Maximum zone-centre phonon frequency without LO shift, elastic constant C11, density and Poisson's ratio in a set of crystals of space group P-3m1 that contain nitrogen

Here we look at 7 crystals of space group P-3m1 that contain nitrogen. Their maximum zone-centre phonon frequency without LO shift, elastic constant C11, density and Poisson's ratio were calculated with PBE in VASP and are given in the table.

| crystal | max. phonon at Γ, no LO shift (cm⁻¹) | C11 (GPa) | density (g/cm³) | Poisson's ratio |
|---|---|---|---|---|
| Sc2AlN3 | 684.9 | 423.8 | 4.18 | 0.222 |
| ScAlInN3 | 674.9 | 379.0 | 5.76 | 0.241 |
| YScInN3 | 585.1 | 330.6 | 6.15 | 0.239 |
| ScInN2 | 606.8 | 353.2 | 6.35 | 0.237 |
| YIn2N3 | 546.0 | 298.4 | 7.34 | 0.271 |
| Zn2PbN2 | 347.1 | 187.6 | 8.50 | 0.303 |
| HfMoN2 | 543.6 | 469.9 | 11.41 | 0.228 |

As a rule of thumb for this table, the elastic constant C11 is lower in crystals whose Poisson's ratio is higher. ScAlInN3 and YScInN3 go against this. Although ScAlInN3 has the higher Poisson's ratio of the two, 0.241 against 0.239, its elastic constant C11 is higher, 379.0 GPa against 330.6 GPa. The mean Poisson's ratio is 0.235 for the 4 crystals that contain scandium and 0.267 for those that do not.